### Volume per atom, minimum direct gap and formation energy of crystals of four elements

Below are volume per atom, minimum direct gap and formation energy of 15 crystals of four elements. The values come from LDA calculations run in SIESTA. Whether all of these crystals can be made is not settled by calculations of this kind. Some are known only on paper.

```
crystal      structure  volume per atom (Å³)  minimum direct gap (eV)  formation energy (eV/atom)
Ba2TiPbO6        Fm-3m                  13.8                      1.5                       -2.88
Zn3Cd3Te5Se       P3m1                  29.7                      0.3                       -0.27
CaLi2ZrO4        P-3m1                  12.7                      0.3                       -2.98
Ga2In2TeSe3         Cm                  27.0                      0.2                       -0.45
TaNbAg2O6           R3                  11.6                      1.5                       -2.36
ZnInSbTe           R3m                  31.1                      0.2                       -0.14
K2TaSbO6        P4/mmm                  12.4                      1.1                       -2.47
Mg2PbTe2Se        Imm2                  34.5                      1.6                       -0.66
Ti4PdPt3Ge4      P-43m                  16.9                      0.9                       -0.82
SrCaZr2O6        I-42m                  13.0                      3.7                       -3.78
Mo4Te2Se3S3         Pm                  19.7                      1.1                       -0.73
ZrHfPb2O6       P4/mmm                  13.7                      2.4                       -2.96
LiMg2GaS4        I-42m                  20.9                      3.2                       -1.35
Cs2RbTaS8        I-42m                  26.7                      1.0                       -1.06
WMoTe3S           Imm2                  22.8                      0.5                       -0.31
```

Volume per atom and formation energy tend to rise together: where volume per atom is larger, formation energy is usually higher. SrCaZr2O6 and TaNbAg2O6 break the pattern. Volume per atom: 13.0 Å³ for SrCaZr2O6, 11.6 Å³ for TaNbAg2O6. Formation energy: -3.78 eV/atom for SrCaZr2O6, -2.36 eV/atom for TaNbAg2O6, so the formation energy of SrCaZr2O6 is lower. Volume per atom is largest for Mg2PbTe2Se, at 34.5 Å³, and smallest for TaNbAg2O6, at 11.6 Å³.